For 8 crystals that contain antimony, the mean nearest-neighbour distance and density were calculated with PET-OMat-S, using UPET 0.3.1. The results are gathered in the table below. Unlike the other columns, the mean atomic mass does not come from the calculations but from the formula of each crystal.

| crystal | mean atomic mass (u) | mean nearest-neighbour distance (Å) | density (g/cm³) |
|---|---|---|---|
| CeAgSb2 (P4/nmm) | 122.9 | 3.048 | 7.99 |
| Mn2AlSb (P2_1) | 64.7 | 2.556 | 6.88 |
| LiSbSe2 (I4_1/amd) | 71.7 | 2.848 | 5.10 |
| GaSbP2 (Ima2) | 63.4 | 2.458 | 4.58 |
| Ag3Bi2SbS6 (P-3m1) | 88.0 | 2.802 | 6.58 |
| AlSb (P4/mmm) | 74.4 | 2.771 | 4.77 |
| MnNi2Sb (P4/mmm) | 73.5 | 2.607 | 8.49 |
| CaSbCN (R3m) | 47.0 | 1.771 | 3.24 |

Crystals with a larger mean nearest-neighbour distance tend to have a higher mean atomic mass as well. We should not read too much into this tendency. For LiSbSe2 the mean nearest-neighbour distance is 2.848 Å and for AlSb it is 2.771 Å, so LiSbSe2 has the larger mean nearest-neighbour distance. Its mean atomic mass, however, is lower, at 71.7 u against 74.4 u.